**Change in volume per atom and distance to the site's neighbours for a set of copper-doped crystals**

The change in volume per atom and distance to the site's neighbours given here for 10 copper-doped crystals came from r2SCAN calculations run in VASP.

```
crystal   crystal structure                      defect  change in volume (%)  mean distance to neighbours (Å)
ThNi2B2C             I4/mmm  Cu-doped, cell of 30 atoms                   0.7                             2.17
Co3NiSi8              Pm-3m  Cu-doped, cell of 48 atoms                   0.4                             2.37
MgAl2C2               P-3m1  Cu-doped, cell of 45 atoms                   0.0                             2.66
MgZn2O3                  R3  Cu-doped, cell of 24 atoms                  −0.1                             1.98
Mg2ZnO3               P-6m2  Cu-doped, cell of 36 atoms                  −0.2                             2.04
Cs2PtF6               Fm-3m  Cu-doped, cell of 36 atoms                  −0.7                             1.88
Zr2Ir                I4/mcm  Cu-doped, cell of 24 atoms                  −1.3                             2.81
SnO2               P4_2/mnm  Cu-doped, cell of 24 atoms                  −1.9                             1.98
MgHgTeSe                R3m  Cu-doped, cell of 28 atoms                  −2.7                             2.49
Zn2CdS3                P3m1  Cu-doped, cell of 24 atoms                  −3.3                             2.28
```

Cu-doped Zr2Ir came out with the largest distance to the site's neighbours (2.81 Å), while Cu-doped Cs2PtF6 had the smallest (1.88 Å). The table showed no evident trend linking the distance to the site's neighbours to the change in volume per atom. The 3 crystals that contain oxygen averaged 2.00 Å in distance to the site's neighbours, while all other crystals averaged 2.38 Å.